Using SCAN calculations run in GPAW, the minimum direct gaps were determined for 9 crystals of space group P3m1. The results are shown below. The geometries were taken from an earlier relaxation with PBEsol. Of the quantities in the table, the mean atomic mass is the one that follows from the formula rather than from a calculation.

```
crystal	minimum direct gap (eV)	mean atomic mass (u)
LaScO3	4.2	46.37
Zn3HgS4	1.3	65.62
LiInS2	1.1	46.47
SiGe	1.1	50.36
ZrSiC2	1.0	35.83
GaInN2	0.6	53.14
LiInSe2	0.6	69.93
LiInTe2	0.3	94.24
ZnHgSe2	0.2	105.98
```

The two ends of the range in minimum direct gap are marked by LaScO3, with 4.2 eV, and by ZnHgSe2, with 0.2 eV. Sorting the crystals by minimum direct gap reveals a general tendency for the mean atomic mass to be lower where the minimum direct gap is larger. A counterexample is provided by Zn3HgS4, whose minimum direct gap of 1.3 eV is larger than the 1.0 eV of ZrSiC2, while its mean atomic mass of 65.62 u is higher than that of ZrSiC2, which is 35.83 u. The minimum direct gap decreases monotonically along LiInS2 1.1 eV, LiInSe2 0.6 eV, LiInTe2 0.3 eV, in which one element is replaced by the next heavier member of its group.